A survey of minimum direct gaps in crystals that contain gold

Listed below are 6 crystals that contain gold together with their minimum direct gaps, as calculated with PBEsol+D3 in PySCF. All structures were first relaxed with r2SCAN and then used as they were. Unlike the other columns, the mean atomic mass is not calculated but read off from the formula.

```
crystal  structure  mean atomic mass (u)  minimum direct gap (eV)
Ca2AuP     Heusler                    77                    0.187
Ba2AuP     Heusler                   126                    0.684
Sr2AuP     Heusler                   101                    0.764
Cs3AuS    P6_3/mmc                   126                    1.749
Cs3AuSe   P6_3/mmc                   135                    1.821
Cs3AuTe   P6_3/mmc                   145                    1.993
```

As a rule, crystals with a higher mean atomic mass also tend to have a larger minimum direct gap, though the tendency is not strict. The tendency breaks down for Ba2AuP and Sr2AuP: Ba2AuP has the higher mean atomic mass of the two (126 u against 101 u), yet its minimum direct gap (0.684 eV) is smaller than that of Sr2AuP (0.764 eV).